**Results for crystals that contain silicon: elastic constant C44 and elastic constant C33**

SevenNet-0 calculations in SevenNet give the elastic constant C44 and elastic constant C33 shown below for 12 crystals that contain silicon.

| crystal | structure | C44 (GPa) | C33 (GPa) |
|---|---|---|---|
| TiPdRu2Si2 | P-6m2 | 24 | 310.43 |
| W3MoSi7Ge | I4mm | 52 | 407.28 |
| Zr2NbSiO8 | I-4 | 3 | 263.35 |
| Mg2SiSnP4 | I-4 | 31 | 81.71 |
| Ni4RuSi10 | R-3m | 17 | 195.47 |
| Si3Ge2Sn | P3m1 | 22 | 98.62 |
| Ti2TaSiC2 | P-6m2 | 106 | 301.57 |
| Zr3Co3SiGe2 | P-6 | 73 | 201.56 |
| Ru4SiGe | P-6m2 | 17 | 314.85 |
| MgSiP2 | I-42d | 33 | 78.33 |
| Si3PbC4 | R3m | 31 | 196.67 |
| MgSiN2 | I-42d | 146 | 188.91 |

In this set, the elastic constant C33 does not follow the elastic constant C44 in any clear way. The elastic constant C33 spans from 78.33 GPa for MgSiP2 to 407.28 GPa for W3MoSi7Ge. These calculations say nothing about whether all of the crystals can be made. Some are known only on paper.